A table of ionisation energy, band gap and mean nearest-neighbour distance for films that contain lanthanum

We used the unnamed code with PBEsol to calculate the ionisation energy, band gap and mean nearest-neighbour distance of 8 films that contain lanthanum. The table shows what came out.

| crystal | crystal structure | film | ionisation energy (eV) | band gap (eV) | mean nearest-neighbour distance (Å) |
|---|---|---|---|---|---|
| La5Bi5Se2O18(001) | – | 10 Å, Se at the surface | 5.67 | 0.16 | 2.18 |
| LaNiBi(110) | half-Heusler | 4.7 Å | 3.29 | 0.60 | 2.50 |
| LaZnPO(100) | P4/nmm | 12.0 Å | 3.89 | 1.03 | 2.34 |
| La2O3(11-20) | P-3m1 | 7.8 Å | 4.00 | 2.79 | 2.29 |
| LaY3O6(11-20) | P3m1 | 7.4 Å | 4.28 | 2.87 | 2.19 |
| LaYO3(10-10) | R32 | 3.5 Å | 4.97 | 3.24 | 2.16 |
| LaNbO4(110) | C2/c | 9.8 Å | 4.97 | 3.54 | 1.96 |
| La2MgHfO6(11-20) | R-3 | 11.4 Å | 5.87 | 3.84 | 2.09 |

- La2MgHfO6(11-20) comes out with the largest band gap in the table, 3.84 eV, while La5Bi5Se2O18(001) has the smallest, 0.16 eV.
- Most of the time, the crystals whose mean nearest-neighbour distance is larger are the ones whose band gap is smaller.
- This does not hold for LaZnPO(100) and La5Bi5Se2O18(001), though: the mean nearest-neighbour distance of LaZnPO(100) is larger (2.34 Å compared with 2.18 Å), yet its band gap is larger than that of La5Bi5Se2O18(001) (1.03 eV compared with 0.16 eV).
- If we only looked at the mean nearest-neighbour distance, La5Bi5Se2O18(001) and LaY3O6(11-20) would seem alike (2.18 Å and 2.19 Å), but the band gap separates them clearly (0.16 eV against 2.87 eV).